# Crystals that contain nitrogen and their estimated Vickers hardness, elastic constant C44, mean nearest-neighbour distance and elastic constant C12

The estimated Vickers hardness, elastic constant C44, mean nearest-neighbour distance and elastic constant C12 shown here for 13 crystals that contain nitrogen were obtained by calculation, with MACE-MPA-0 as the method and MACE 0.3.16 as the program.

```
crystal	estimated Vickers hardness (GPa)	C44 (GPa)	mean nearest-neighbour distance (Å)	C12 (GPa)
In6As5N (P3m1)	2.9	17	2.548	49
In5As4N (R3m)	3.0	18	2.522	48
In6As3P2N (P3m1)	3.4	22	2.515	55
In5As2P2N (R3m)	3.6	21	2.479	49
AlIn3As3N (P3m1)	3.9	22	2.417	55
Al2Ga4As5N (P3m1)	4.1	27	2.348	65
In2PN (P-4m2)	4.0	34	2.308	49
AlGa2As2N (P3m1)	5.0	34	2.214	55
InN (wurtzite)	7.9	49	2.188	88
Al5GaP3N3 (P3m1)	7.9	55	2.046	76
Al2Ga4PN5 (P3m1)	10.6	59	1.966	78
AlGa4N5 (I-4)	15.0	151	1.934	86
Si3N4 (I-43d)	23.1	213	1.755	197
```

As a rule, though not a strict one, the crystals with a larger mean nearest-neighbour distance are those with a lower elastic constant C44. In6As3P2N does not fit this tendency: its mean nearest-neighbour distance is larger than that of In5As2P2N (2.515 Å against 2.479 Å), yet its elastic constant C44 is higher (22 GPa against 21 GPa).